**Survey of maximum atomic spin moment, outward shift of the neighbours and maximum gap near the Fermi level across barium vacancies**

The table below gives the maximum atomic spin moment, outward shift of the neighbours and maximum gap near the Fermi level of 12 barium vacancies, calculated with PBEsol in VASP.

\begin{tabular}{lrrrrr}
\hline
crystal & crystal structure & defect & max. spin moment of an atom (μB) & mean outward shift of neighbours (Å) & max. gap near the Fermi level (eV) \\
\hline
Ba5SrO6 & C2/m & Ba vacancy (site 1 of 3), cell of 23 atoms & 0.2 & 0.25 & 2.627 \\
Ba2SrWO6 & R-3 & Ba vacancy, cell of 29 atoms & 0.3 & 0.17 & 3.060 \\
Ba4Ta2O9 & P6\_3/m & Ba vacancy (site 2 of 3), cell of 29 atoms & 0.3 & 0.15 & 3.912 \\
Ba3TiMoO8 & R3m & Ba vacancy (6-fold site), cell of 25 atoms & 0.5 & 0.13 & 2.851 \\
BaSrTiO4 & I4mm & Ba vacancy, cell of 34 atoms & 0.1 & 0.09 & 1.954 \\
Ba2CaWO6 & I4/m & Ba vacancy, cell of 29 atoms & 0.3 & 0.09 & 2.851 \\
BaO2 & I4/mmm & Ba vacancy, cell of 23 atoms & 0.2 & 0.07 & 2.159 \\
BaLaAlO4 & I4mm & Ba vacancy, cell of 34 atoms & 0.2 & 0.07 & 3.015 \\
BaTiO3 & R3m & Ba vacancy, cell of 34 atoms & 0.1 & 0.04 & 2.281 \\
BaSrCl4 & P4/mmm & Ba vacancy, cell of 23 atoms & 0.1 & 0.04 & 4.938 \\
Ba2TiMnO6 & Fm-3m & Ba vacancy, cell of 29 atoms & 2.2 & 0.02 & 0.450 \\
Ba2H3NO6 & P-62m & Ba vacancy, cell of 23 atoms & 0.2 & -0.18 & 2.945 \\
\hline
\end{tabular}

No clear relationship between the outward shift of the neighbours and the maximum atomic spin moment emerges from this table. In terms of outward shift of the neighbours, the Ba vacancy in Ba5SrO6 (0.25 Å) and the Ba vacancy in Ba2H3NO6 (−0.18 Å) mark the two ends of the range.